### Table: density and mean nearest-neighbour distance of crystals that contain aluminium

Below are density and mean nearest-neighbour distance of 9 crystals that contain aluminium. All values come from PET-OMAD-S calculations run in UPET 0.3.1.

| crystal | structure | density (g/cm³) | mean nearest-neighbour distance (Å) |
|---|---|---|---|
| AlIn | Fd-3m | 5.53 | 3.11 |
| Al2Ga4SbAs5 | Cm | 4.84 | 2.47 |
| ZnAl4SnO8 | C2/m | 4.73 | 1.90 |
| Al3InAs3N | Pmm2 | 4.40 | 2.20 |
| AlGaSbP | Pmm2 | 4.27 | 2.46 |
| Al3Fe | Cu3Au type | 4.26 | 2.66 |
| TiAl | Pnma | 3.92 | 2.71 |
| Al7Sn | P4/mmm | 3.65 | 2.85 |
| Al5As2PN2 | R3m | 3.38 | 2.13 |

The mean nearest-neighbour distance spans 1.90 Å (ZnAl4SnO8) to 3.11 Å (AlIn). Knowing the density of a crystal here says little about its mean nearest-neighbour distance.